Minimum direct gap, surface energy and electron affinity of films with (010) faces

The calculations used PBEsol in VASP and cover 8 films with (010) faces. For each, the table gives the minimum direct gap, surface energy and electron affinity.

```
crystal           crystal structure    film  minimum direct gap (eV)  surface energy (J/m²)  electron affinity (eV)
CsRbSiI5Br(010)                Imm2   4.0 Å                      1.0                   0.10                     4.5
BiSb3Te4Se2(010)                 Cm   4.2 Å                      1.3                   0.26                     3.6
AlIn2Sb2As(010)                Imm2   6.6 Å                      0.6                   0.53                     4.6
Al3GaS6(010)                     Cm   7.2 Å                      1.5                   0.55                     4.4
CaMgC2N4(010)                  C2/m   6.9 Å                      3.4                   0.58                     1.7
Li4SiGeO6(010)                   Cm  14.2 Å                      4.2                   0.60                     1.9
GaInAs2(010)                     Cm   6.2 Å                      0.7                   0.63                     4.7
Al2In3SbAs4(010)                 Cm   6.4 Å                      0.6                   0.63                     4.8
```

The electron affinity is largest for Al2In3SbAs4(010) and smallest for CaMgC2N4(010). There is a tendency for the minimum direct gap to be smaller where the electron affinity is larger.

The tendency does not hold for Al3GaS6(010) and BiSb3Te4Se2(010). Although Al3GaS6(010) has a larger electron affinity, 4.4 eV compared with 3.6 eV, its minimum direct gap of 1.5 eV is larger than the 1.3 eV of BiSb3Te4Se2(010). The 3 crystals that contain indium have a mean electron affinity of 4.7 eV, compared with 3.2 eV for the others.